## Computed values for crystals that contain chlorine: shear modulus, static permittivity, elastic constant C12 and elastic constant C11

The following table contains the shear modulus, static permittivity, elastic constant C12 and elastic constant C11 of 9 crystals that contain chlorine. None of the values are measured. They were obtained from calculations with r2SCAN in the unnamed plane-wave code.

| crystal | structure | shear modulus (GPa) | static relative permittivity | C12 (GPa) | C11 (GPa) |
|---|---|---|---|---|---|
| LaClO | P4/nmm | 37.4 | 15.2 | 51.93 | 141 |
| Li2HCl | R-3m | 18.2 | 21.0 | 26.28 | 67 |
| K2Na3Cl5 | I4/mmm | 12.8 | 8.1 | 20.22 | 37 |
| KClO3 | R3m | 11.8 | 5.3 | 14.10 | 46 |
| KCl | rock salt | 10.4 | 4.7 | 5.77 | 46 |
| K4BrCl3 | R-3m | 9.9 | 4.8 | 9.85 | 31 |
| Ag3Br2Cl | P-3m1 | 9.6 | 12.0 | 40.10 | 60 |
| Rb2SnCl6 | Fm-3m | 7.8 | 6.4 | 10.45 | 22 |
| TlCl | rock salt | 6.7 | 18.6 | 9.29 | 48 |

Among the crystals in the table, Li2HCl has the highest static permittivity, at 21.0, and KCl the lowest, at 4.7. A higher static permittivity usually goes together with a higher elastic constant C11 in this table.

Not every pair follows this rule. With 6.4 against 4.7, Rb2SnCl6 has a higher static permittivity than KCl, but its elastic constant C11 is lower: 22 GPa compared with 46 GPa. The mean static permittivity is 5.7 among the 4 crystals that contain potassium and 14.6 among those that do not.